Calculated longitudinal speed of sound and Debye temperature for crystals that contain lithium

For 10 crystals that contain lithium we calculated the longitudinal speed of sound and Debye temperature with MACE-MPA-0 in MACE 0.3.16, and the table collects the results.

| crystal | structure | longitudinal speed of sound (km/s) | elastic Debye temperature (K) |
|---|---|---|---|
| LiAgTe | half-Heusler | 3.1 | 179 |
| LiCuO2 | R-3m | 6.2 | 517 |
| LiPbIO | C2/m | 2.2 | 125 |
| Li3In | Fm-3m | 3.8 | 284 |
| LiNbO3 | cubic perovskite | 8.6 | 658 |
| Li2ZnSnS4 | I-42m | 4.6 | 303 |
| Li4ZrHfO6 | C2 | 6.0 | 533 |
| Li3Al2GaO6 | P31m | 7.1 | 588 |
| Li3Al2GaO6 | C2/m | 8.5 | 802 |
| LiYHf2O6 | P4/mmm | 6.2 | 441 |

As a rough pattern, crystals with a higher longitudinal speed of sound also tend to have a higher Debye temperature, though not every pair follows it. Not every pair fits. For LiYHf2O6 the longitudinal speed of sound is 6.2 km/s and for Li4ZrHfO6 it is 6.0 km/s, so LiYHf2O6 is ahead there. Its Debye temperature, however, is lower: 441 K for LiYHf2O6, 533 K for Li4ZrHfO6.